## The distance to the site's neighbours, gap between filled and empty levels and change in volume per atom of antimony-doped crystals that contain arsenic

Using GPAW at the PBEsol level, we obtain the distance to the site's neighbours, gap between filled and empty levels and change in volume per atom for 11 antimony-doped crystals that contain arsenic. The table below summarizes them.

| crystal | crystal structure | defect | mean distance to neighbours (Å) | gap between filled and empty levels (eV) | change in volume (%) |
|---|---|---|---|---|---|
| Ga3InAs4 | P3m1 | Sb-doped, cell of 48 atoms | 2.62 | 0.0 | 0.90 |
| AlAs | wurtzite | Sb-doped, cell of 48 atoms | 2.61 | 1.6 | 1.00 |
| CdAs2 | I4_122 | Sb-doped, cell of 24 atoms | 2.73 | 0.2 | 1.37 |
| GaAs | zinc blende | Sb-doped, cell of 32 atoms | 2.60 | 0.3 | 1.42 |
| RbZn4As3 | P4/mmm | Sb-doped, cell of 32 atoms | 2.73 | 0.0 | 1.48 |
| Al4As3P | Pmm2 | Sb-doped, cell of 32 atoms | 2.61 | 1.1 | 1.50 |
| BAs | zinc blende | Sb-doped, cell of 32 atoms | 2.20 | 1.0 | 1.76 |
| Al2GaAs3 | P3m1 | Sb-doped, cell of 24 atoms | 2.59 | 0.9 | 1.91 |
| Al5GaAs6 | Pmm2 | Sb-doped, cell of 24 atoms | 2.60 | 1.1 | 1.95 |
| Al4As2PN | Cm | Sb-doped, cell of 32 atoms | 2.58 | 0.0 | 2.21 |
| Al5AsP4 | I-4m2 | Sb-doped, cell of 30 atoms | 2.59 | 1.3 | 2.34 |

For the change in volume per atom, Sb-doped Al5AsP4 marks the upper end of the table at 2.34 %, and Sb-doped Ga3InAs4 marks the lower end at 0.90 %. On the whole, the change in volume per atom falls as the distance to the site's neighbours rises, although the trend admits exceptions. One exception concerns Sb-doped RbZn4As3 and Sb-doped AlAs: Sb-doped RbZn4As3 has the larger distance to the site's neighbours, 2.73 Å compared with 2.61 Å, but its change in volume per atom, 1.48 %, is larger than the 1.00 % of Sb-doped AlAs. Sb-doped AlAs and Sb-doped Al2GaAs3 have nearly the same distance to the site's neighbours, 2.61 Å and 2.59 Å, yet their change in volume per atom differs clearly: 1.00 % against 1.91 %.